The band gaps of crystals of space group R3 that contain sulfur

Using GPAW 26.7.0 at the GLLB-SC level, we have calculated the band gaps of 10 crystals of space group R3 that contain sulfur, and the table below sets them side by side. All crystal structures had first been relaxed with PBEsol, and the calculations were then carried out on those structures. The mean atomic mass listed in the table follows from the formula of each crystal and does not depend on the calculations.

```
crystal       band gap (eV)  mean atomic mass (u)
ZnCdSi2S6             2.807                  42.6
Mg3SeS2               5.767                  36.0
Zn3TeS2               2.014                  64.6
Mg6TeSeS4             5.138                  40.1
ZnCd5S6               2.583                  68.3
Zn3SeS2               3.157                  56.5
AlGa2InS6             2.112                  47.4
Cu6Hg3As4S12          1.218                  66.7
Zn6TeSeS4             2.632                  60.6
Cd6TeSeS4             1.798                  84.1
```

- We can see a general tendency here: where the mean atomic mass is higher, the band gap is mostly smaller.
- The tendency does not hold for ZnCd5S6 and Zn3TeS2. With a higher mean atomic mass (68.3 u against 64.6 u), ZnCd5S6 still has a larger band gap (2.583 eV against 2.014 eV).
- The crystals Zn6TeSeS4 and AlGa2InS6 also go against the tendency. With 60.6 u against 47.4 u, Zn6TeSeS4 has the higher mean atomic mass of the two, but its band gap (2.632 eV) is larger than the 2.112 eV of AlGa2InS6.
- Averaging over the 5 crystals that contain selenium, we obtain a band gap of 3.698 eV, whereas the rest of the table gives 2.147 eV.